The following 10 crystals of three elements were calculated with rev-vdW-DF2 in VASP. The table gives their minimum direct gap and effective electron mass. All structures had previously been relaxed with PBE. Unlike the other columns, the mean atomic mass follows from the formula alone.

| crystal | mean atomic mass (u) | minimum direct gap (eV) | electron mass (mₑ) |
|---|---|---|---|
| Hf5GeN8 (I-4) | 77 | 1.95 | 0.667 |
| Al5As4P (R3m) | 47 | 1.85 | 0.330 |
| Ge2SnN4 (R3m) | 46 | 0.76 | 0.124 |
| Zr3GeO8 (P2/m) | 40 | 2.25 | 0.586 |
| ZrTiO4 (P4/nbm) | 34 | 2.90 | 3.107 |
| K2GeO3 (C2/c) | 33 | 2.50 | 0.514 |
| MgGeO3 (C2/c) | 29 | 2.52 | 0.346 |
| K2SiO3 (C2/c) | 26 | 2.65 | 0.529 |
| Si5GeN8 (I-4) | 23 | 3.69 | 0.739 |
| K2CO3 (C2/c) | 23 | 3.62 | 0.599 |

The effective electron mass ranges from 0.124 mₑ for Ge2SnN4 to 3.107 mₑ for ZrTiO4. Crystals with a larger minimum direct gap tend to have a larger effective electron mass as well, though not without exception. MgGeO3 is an exception to this: its minimum direct gap is larger than that of Hf5GeN8 (2.52 eV against 1.95 eV), yet its effective electron mass is smaller (0.346 mₑ against 0.667 mₑ). For K2CO3 0.599 mₑ, K2SiO3 0.529 mₑ, K2GeO3 0.514 mₑ, where only one element changes down a group, each step gives a smaller value of effective electron mass.